## Table of net spin moment per atom and degree of spin polarisation near the Fermi level for crystals that contain cobalt

For 12 crystals that contain cobalt, the net spin moment per atom and degree of spin polarisation near the Fermi level were calculated with PBE, using SIESTA, and the results are collected in the following table. Structural relaxation was carried out beforehand, with LDA.

```
crystal              net moment per atom (μB)  degree of spin polarisation (%)
Fe3CoNiPt (P4mm)                          1.8                            66.42
Mn2CoRu (Pmmm)                            1.4                            20.54
Mn2Co4GeSb (R-3m)                         1.4                            57.24
Mn2Co4SiSb (R-3m)                         1.3                             3.55
Co4Cu (Immm)                              1.3                            67.73
FeCoNi4Pt2 (Pmmm)                         1.0                            68.79
Co2Ni2Cu (R3m)                            0.9                            68.40
InTlCo4 (P-6m2)                           0.7                            69.17
CoIr (R-3m)                               0.7                             7.43
CoNiC2 (P4/mmm)                           0.2                            23.50
La2Co3AuSi4 (P-4m2)                       0.2                            10.13
AlCo6Mo (P4/mmm)                          0.1                            23.41
```

Knowing the degree of spin polarisation near the Fermi level of a crystal in this table does not allow a reliable estimate of its net spin moment per atom. The 4 crystals that contain nickel have a mean degree of spin polarisation near the Fermi level of 56.78 %, while the others have one of 32.40 %. The highest degree of spin polarisation near the Fermi level is found for InTlCo4 and the lowest for Mn2Co4SiSb.